### Calculated longitudinal speed of sound, transverse speed of sound and Poisson's ratio of crystals that contain oxygen

Listed here are 12 crystals that contain oxygen together with their longitudinal speed of sound, transverse speed of sound and Poisson's ratio, as calculated in VASP 6.6.1 at the BEEF-vdW level.

```
crystal     structure  longitudinal speed of sound (km/s)  transverse speed of sound (km/s)  Poisson's ratio
SnO2            I-42d                                2.45                             1.219            0.336
BiO2             C2/c                                3.19                             1.847            0.248
Sr2Sb2S3O2       C2/m                                3.95                             2.101            0.303
ScAuO2           R-3m                                4.85                             2.325            0.350
BaBiAsO6         P312                                4.67                             2.482            0.304
TiO2            Fd-3m                                7.89                             3.070            0.411
Y2Sc2O         P4/mmm                                5.40                             3.157            0.241
TiZn2GeO6          R3                                7.12                             3.871            0.290
RuGeO4           Cmmm                                7.40                             4.042            0.287
Ca6SiGeO2       Fm-3m                                6.47                             4.110            0.162
Ca6SiGeO2      P4/mmm                                6.48                             4.113            0.162
Sr2NbAlO6       Fm-3m                                7.52                             4.412            0.237
```

The transverse speed of sound of RuGeO4, 4.042 km/s, is close to that of Ca6SiGeO2 (Fm-3m), 4.110 km/s. Their Poisson's ratio, however, is quite different, at 0.287 and 0.162. The Poisson's ratio and the transverse speed of sound tend to move in opposite directions across the table.

TiO2 and BiO2 run against this trend. The transverse speed of sound of TiO2 is higher (3.070 km/s versus 1.847 km/s), while its Poisson's ratio is higher (0.411 versus 0.248). The 4 crystals that contain germanium have a mean Poisson's ratio of 0.225. For the remainder the mean is 0.304.